**Elastic constant C44, Debye temperature and elastic constant C12: results for crystals of space group P4/mmm that contain platinum**

The table below lists elastic constant C44, Debye temperature and elastic constant C12 for 8 crystals of space group P4/mmm that contain platinum, calculated with PBE in the unnamed plane-wave code.

```
crystal  C44 (GPa)  elastic Debye temperature (K)  C12 (GPa)
Y2ZnPt          37                            249       62.7
LaZnPt2         23                            175       86.8
ZnAgPt2         63                            245       93.2
FeHgPt2         35                            211      101.6
LiZnPt2         78                            275      118.3
InPt5Pb         53                            218      138.1
Pt2SiGe         15                            144      154.5
AlInPt5         64                            246      162.8
```

- The table shows a tendency for Debye temperature to be higher where elastic constant C44 is higher.
- An exception: ZnAgPt2 has an elastic constant C44 of 63 GPa against 37 GPa for Y2ZnPt, so the higher value, but a Debye temperature of 245 K against 249 K, which is lower.
- Values of Debye temperature range from 144 K for Pt2SiGe to 275 K for LiZnPt2.